# Lattice parameter a, band gap and density for a set of crystals of space group R3m that contain nitrogen

Here you find 10 crystals of space group R3m that contain nitrogen with their lattice parameter a, band gap and density, all calculated with revTPSS using VASP 6.6.1.

```
crystal    a (Å)  band gap (eV)  density (g/cm³)
BaSrBrN     4.04          1.564            4.884
BaSrIN      4.11          1.541            5.138
Y3AlInN5    3.36          0.982            6.110
Sc3AlInN5   3.17          0.895            5.162
InAlN2      3.31          0.346            5.385
TiRuCN      3.09          0.000            7.264
HfTiCN      3.14          0.000            9.606
TiTaCN      3.08          0.000           10.191
TiNbCN      3.08          0.000            6.661
TiVCN       2.96          0.000            5.599
```

As a rule, where the band gap is larger, the lattice parameter a is larger too. There are exceptions, such as BaSrBrN and BaSrIN: BaSrBrN has the larger band gap (1.564 eV against 1.541 eV), yet its lattice parameter a is smaller (4.04 Å against 4.11 Å). Of all entries, BaSrIN has the largest lattice parameter a, at 4.11 Å, and TiVCN the smallest, at 2.96 Å.